A table of calculated volume per atom, density and formation energy for crystals that contain nickel

The table lists the volume per atom, density and formation energy of 17 crystals that contain nickel, calculated with PBE in the unnamed plane-wave code. Volumes from PBE tend to exceed measured ones slightly, so the densities obtained were likely somewhat underestimated.

```
crystal       structure  volume per atom (Å³)  density (g/cm³)  formation energy (eV/atom)
NiRu3            Cmc2_1                13.148           11.427                        0.09
NiRu11            P-6m2                13.572           11.934                        0.02
Fe7Co4Ni3        P4/mmm                11.515            8.269                       -0.01
Mn2Ni5             Immm                11.658            8.207                       -0.02
Mn2Ni3             Immm                11.919            7.968                       -0.02
Fe2Ni5Cu           Pmmm                11.280            8.624                       -0.04
Ni3Sb             Fm-3m                13.070            9.460                       -0.09
GaNiAgPd             Cm                14.787            9.621                       -0.15
Ni4SiGe3             R3                12.844            7.769                       -0.21
Al2NiCu5          Pn-3m                12.316            7.254                       -0.22
CoNiPdRuSi8         R3m                14.356            5.299                       -0.34
LaYNi2C4           Pmm2                13.170            6.198                       -0.35
Co3Ni5Si3Ge5         Pm                12.964            7.346                       -0.36
Al4Ni11Cu         Pm-3m                11.473            7.391                       -0.38
NiPdSiGe             Pm                14.396            7.666                       -0.44
NiPtIr2Si4           Pm                14.291           10.901                       -0.66
La2NiSiO6           P-1                11.352            6.737                       -2.67
```

The values gave no indication of a clear link between the density and the volume per atom. Density is given by the mean atomic mass divided by the volume per atom. When the mass is in u and the volume in Å³, multiplication by 1.6605 yields the density in g/cm³.